# Computed distance to the site's neighbours and change in volume per atom of point defects in crystals that contain gold

For 9 point defects in crystals that contain gold, I calculated the distance to the site's neighbours and change in volume per atom with r2SCAN in VASP 6.6.1, and the results are in the table below.

| crystal | crystal structure | defect | mean distance to neighbours (Å) | change in volume (%) |
|---|---|---|---|---|
| Zn3Ni3Au2 | P-4m2 | 25% Li | 2.6331 | −2.28 |
| RbKAu2 | Heusler | 25% Ba | 3.3150 | −0.91 |
| Au2Bi | cubic Laves | Sn-doped, cell of 24 atoms | 3.3514 | −0.40 |
| In2Au | antifluorite | Cd-doped, cell of 24 atoms | 2.8622 | −0.12 |
| Au2Pb | cubic Laves | 12.5% Bi | 3.3671 | 0.01 |
| ThAl2Au2 | P4/nmm | 25% La | 3.3990 | 0.74 |
| Au | fcc | Zr-doped, cell of 27 atoms | 2.9081 | 0.90 |
| Li2CdAu | Heusler | 25% Hg | 2.8051 | 2.49 |
| Be4CdAu3 | R3 | 12.5% Zn | 2.8365 | 3.52 |

Of all the crystals here, Be4CdAu3 with 12.5% Zn has the largest change in volume per atom (3.52 %) and Zn3Ni3Au2 with 25% Li the smallest (−2.28 %). For these crystals, the distance to the site's neighbours does not follow the change in volume per atom in any obvious way.